In this experiment the net spin moment per atom, volume per atom and formation energy of 8 crystals of space group R-3m that contain boron were computed with PBE, and VASP 6.6.1 was used for all runs. The table collects the results.

| crystal | net moment per atom (μB) | volume per atom (Å³) | formation energy (eV/atom) |
|---|---|---|---|
| Y4MnFe2B6 | 0.00 | 14.1 | −0.42 |
| Y4Fe3B6 | 0.16 | 13.8 | −0.40 |
| Ti2Cr2WB5 | 0.02 | 10.3 | −0.29 |
| YMn12B6 | 0.60 | 10.3 | −0.27 |
| LaFe6Co6B6 | 0.58 | 10.2 | −0.28 |
| HfCo3B2 | 0.00 | 10.1 | −0.60 |
| LaCo12B6 | 0.36 | 10.1 | −0.35 |
| YCo12B6 | 0.37 | 9.9 | −0.35 |

The highest formation energy in this set belongs to YMn12B6 (−0.27 eV/atom) and the lowest to HfCo3B2 (−0.60 eV/atom). As a rule, where the formation energy is higher, the net spin moment per atom is larger too. Ti2Cr2WB5 and LaCo12B6 go against this tendency: Ti2Cr2WB5 has the higher formation energy (−0.29 eV/atom against −0.35 eV/atom), yet its net spin moment per atom is smaller, 0.02 μB against 0.36 μB.